Calculations with UPET at the PET-OMAD-S level supply the shear modulus, longitudinal speed of sound and density of the 15 crystals that contain hafnium assembled in the table.

```
crystal,structure,shear modulus (GPa),longitudinal speed of sound (km/s),density (g/cm³)
ZrHfCo4Si4,Cmmm,105,6.43,7.9
ZrHf2CN2,Imm2,158,6.28,11.4
ZrHfC2,P4/mmm,147,6.57,9.8
HfTi3Si2Ge2,Pmm2,41,5.11,6.9
HfBe,CsCl type,76,4.67,10.5
Zr2HfTiN4,P2/m,137,7.03,8.7
Hf4Ni4GeSn3,P-43m,72,4.61,10.7
Zr2Hf3N5,C2/m,146,6.30,11.3
ZrHfGa,Ima2,53,4.28,9.7
HfMoN2,P4/mmm,137,6.52,11.8
ZrHfGe2,P4/mmm,55,4.63,8.8
Hf2TaC3,Immm,172,6.00,13.5
Hf4TiN5,C2/m,154,5.94,12.5
Sr3Hf3Al16,C2/m,38,5.02,4.6
Hf2Ti2VN5,R-3m,150,6.96,9.6
```

In most of these crystals a higher shear modulus is matched by a higher density, although this holds as a tendency rather than a rule. One pair that goes against it is ZrHfCo4Si4 and ZrHfGa. Although ZrHfCo4Si4 has the higher shear modulus, 105 GPa compared with 53 GPa, its density of 7.9 g/cm³ is lower than the 9.7 g/cm³ of ZrHfGa. A mean density of 11.6 g/cm³ is found for the 3 crystals that contain carbon, whereas the others reach an average of 9.4 g/cm³.